We start from 6 crystals of space group R-3c that contain oxygen. For each of them the table gives the electronic permittivity and band gap, calculated at the PBEsol level with VASP 6.6.1.

```
crystal    electronic relative permittivity  band gap (eV)
LaScO3                                5.120            4.0
BaCO3                                 2.729            4.3
Sr3LiSbO6                             3.708            3.3
CdCO3                                 3.387            2.8
SrHfO3                                4.434            4.1
SrSnO3                                4.424            1.9
```

In this table the electronic permittivity and the band gap show no clear relation to each other. SrHfO3 (4.434) and SrSnO3 (4.424) are close in electronic permittivity, yet they stand well apart in band gap, at 4.1 eV and 1.9 eV. The band gap is largest for BaCO3, at 4.3 eV, and smallest for SrSnO3, at 1.9 eV.